## Mean nearest-neighbour distance and surface energy for a set of films with (010) faces that contain oxygen

Below are 13 films with (010) faces that contain oxygen with their mean nearest-neighbour distance and surface energy, all calculated with SevenNet-0 using SevenNet 0.13.0.

| crystal | crystal structure | film | mean nearest-neighbour distance (Å) | surface energy (J/m²) |
|---|---|---|---|---|
| GeO2(010) | Pbcn | 5.4 Å | 1.833 | 1.0 |
| Ag2PdO2(010) | Immm | 4.5 Å | 2.153 | 0.6 |
| HfSn3O8(010) | Cmmm | 3.4 Å | 2.052 | 1.5 |
| ZrTiO4(010) | P2/c | 5.1 Å | 1.897 | 0.4 |
| Li2AlGaO4(010) | C2/m | 5.7 Å | 1.881 | 1.5 |
| Si2N2O(010) | Cmc2_1 | 11.0 Å | 1.661 | 2.1 |
| ZrO2(010) | Pnma | 5.1 Å | 2.023 | 1.4 |
| Na2ZnSnO4(010) | C2/m | 7.9 Å | 2.105 | 1.1 |
| TiVO4(010) | Cmmm | 9.8 Å | 1.894 | 0.5 |
| MgZn3O4(010) | Cm | 8.2 Å | 1.944 | 1.0 |
| GeSnO4(010) | Cmmm | 13.3 Å | 1.956 | 0.9 |
| Mg4ZnO5(010) | Immm | 6.3 Å | 2.117 | 0.8 |
| NbFeO4(010) | Cmmm | 6.7 Å | 1.968 | 0.3 |

The surface energy gives no clear guide to the mean nearest-neighbour distance here.